Here are 8 films with (010) faces. The work function and density of states near the Fermi level in each row come from vdW-DF2 calculations run in SIESTA. Before these calculations, the structures had been relaxed with PBEsol.

\begin{tabular}{lrrrr}
\hline
crystal & crystal structure & film & work function (eV) & DOS within 0.2 eV of the Fermi level (states/eV per atom) \\
\hline
NiPdSi2(010) & Pmn2\_1 & 21.5 Å & 4.80 & 0.3 \\
HfTiGe2(010) & Amm2 & 5.7 Å & 4.00 & 0.9 \\
WMoO5(010) & Amm2 & 5.6 Å & 3.82 & 0.3 \\
WMo2(010) & C2/m & 6.6 Å & 4.48 & 1.0 \\
NiSi(010) & Pmmn & 9.8 Å & 4.86 & 0.4 \\
TiGe2(010) & Fddd & 6.4 Å & 4.60 & 0.5 \\
W3Mo2(010) & Fmmm & 4.5 Å & 4.36 & 0.9 \\
TiNbSi2(010) & Immm & 6.7 Å & 3.74 & 0.8 \\
\hline
\end{tabular}

The work function ranges from 3.74 eV for TiNbSi2(010) up to 4.86 eV for NiSi(010). No clear link between the work function and the density of states near the Fermi level shows up in these rows.